## Calculated density, longitudinal speed of sound and elastic constant C44 for crystals that contain aluminium

For this part of the report we calculated the density, longitudinal speed of sound and elastic constant C44 of 9 crystals that contain aluminium using PBEsol in the unnamed code, and the results are collected in the table.

```
crystal               density (g/cm³)  longitudinal speed of sound (km/s)  C44 (GPa)
AlGaPN (R3m)                      3.9                                 7.1       50.8
Al2CuAsSe2 (I-4m2)                4.4                                 5.1       41.0
Zn2AlAgTe4 (I-42m)                5.6                                 3.7       28.1
Y3ScAl4In4N12 (P3m1)              6.3                                 7.2       94.8
Al2Ni3Cu3 (P-4m2)                 7.7                                 6.1      121.7
Al6Ni3PtRu2 (P4/mmm)              8.0                                 6.2      107.2
ZrTaAlC (P-6m2)                   8.4                                 6.1      122.0
HfTaAlC (P-6m2)                  11.0                                 5.5      133.9
HfAlWC (P-6m2)                   11.5                                 5.5      135.6
```

The highest elastic constant C44 we found belongs to HfAlWC, at 135.6 GPa. The lowest belongs to Zn2AlAgTe4, at 28.1 GPa. In general, the density and the elastic constant C44 go up together, although not in every case. This does not hold for Zn2AlAgTe4 and AlGaPN, though: the density of Zn2AlAgTe4 is higher (5.6 g/cm³ compared with 3.9 g/cm³), yet its elastic constant C44 is lower than that of AlGaPN (28.1 GPa compared with 50.8 GPa). The 3 crystals that contain carbon have a mean elastic constant C44 of 130.5 GPa, compared with 73.9 GPa for the others.